**Results for crystals of space group P1 that contain arsenic: band gaps**

We calculated the band gaps of 8 crystals of space group P1 that contain arsenic with LDA in GPAW and give the results in the table. The crystal structures were relaxed beforehand with r2SCAN, a different method from the one used for these values. Unlike the other columns, the mean atomic mass comes from the formula, not from the calculations. Not all of these crystals are necessarily possible to make. The calculations do not settle that, and some exist only on paper.

| crystal | mean atomic mass (u) | band gap (eV) |
|---|---|---|
| Be2SiSnSbAs3 | 63.9 | 0.292 |
| GaAlAs2 | 61.6 | 0.875 |
| Ga2In2SbAsP2 | 78.5 | 0.000 |
| Cd2GeSnAsP3 | 73.0 | 0.161 |
| Nb2AsP | 72.9 | 0.000 |
| AlGa10InSb8As4 | 88.0 | 0.000 |
| Al5Ga3As8 | 59.0 | 1.133 |
| Ga6In2SbAsP6 | 64.4 | 0.512 |

As a tendency, the crystals with the higher mean atomic masses are those with the smaller band gaps, with some exceptions. One case against the tendency: Cd2GeSnAsP3 has a mean atomic mass of 73.0 u and Nb2AsP one of 72.9 u, but the band gap of Cd2GeSnAsP3 (0.161 eV) is larger than that of Nb2AsP (0.000 eV).